**Calculated band gap and formation energy for crystals of space group P6_3mc that contain silicon**

This table gives calculated band gap and formation energy for 10 crystals of space group P6_3mc that contain silicon. All values come from PBE calculations that we run in CP2K.

```
crystal  band gap (eV)  formation energy (eV/atom)
NbTlSi2          0.000                        0.26
VSiC2            0.000                        0.05
Si2GeC           0.000                        0.37
MoSiC2           0.000                        0.28
WSiC2            0.000                        0.28
HfSi2C3          0.979                       -0.12
Si2GeC3          2.084                       -0.03
SnSiO4           2.640                       -1.77
TiSiO4           3.905                       -2.82
SiGeO4           4.000                       -1.98
```

The band gap and the formation energy mostly move in opposite directions: a larger band gap usually comes with a lower formation energy. Si2GeC3 does not follow this trend. Its band gap is larger than that of HfSi2C3 (2.084 eV against 0.979 eV), but its formation energy is higher (-0.03 eV/atom against -0.12 eV/atom). Taking the 3 crystals that contain oxygen as one group, we obtain a mean band gap of 3.515 eV. The other crystals give 0.438 eV.